# Calculated density and mean nearest-neighbour distance of crystals of space group P6/mmm

The following table gives the density and mean nearest-neighbour distance of 12 crystals of space group P6/mmm, as calculated in VASP with r2SCAN. The mean atomic mass is taken from the formula of each crystal and was not calculated.

```
crystal   density (g/cm³)  mean atomic mass (u)  mean nearest-neighbour distance (Å)
RbAu5               13.43                   178                                2.895
KAu5                13.22                   171                                2.883
NaAu5               13.59                   168                                2.863
BaGa5                6.00                    81                                2.846
ZnSb                 6.62                    94                                2.779
LaCu5                8.11                    76                                2.596
InCu2                9.00                    81                                2.585
HfGa2               10.27                   106                                2.552
HfP2                 8.37                    80                                2.531
ZrPt6Si6            11.74                   110                                2.496
ScCo6Ge6             8.30                    64                                2.429
ZnN2                 3.80                    31                                1.577
```

The density ranges from 3.80 g/cm³ for ZnN2 to 13.59 g/cm³ for NaAu5. In most cases, a higher density goes together with a higher mean atomic mass. Comparing HfP2 with ZnSb shows an exception. The density of HfP2 is higher (8.37 g/cm³ against 6.62 g/cm³), while its mean atomic mass is lower (80 u against 94 u). The lower density of ZnSb comes from the space its atoms occupy. Its volume per atom is 23.5 Å³, compared with 15.9 Å³ for HfP2, and this outweighs the heavier atoms of ZnSb, because density is mean atomic mass divided by volume per atom. Taking the 3 crystals that contain gold as one group, their mean density is 13.41 g/cm³. The remaining crystals have a mean of 8.02 g/cm³. The series NaAu5 13.59 g/cm³, KAu5 13.22 g/cm³, RbAu5 13.43 g/cm³ differs only in one element, taken further down the same group each time. The density does not follow one direction throughout.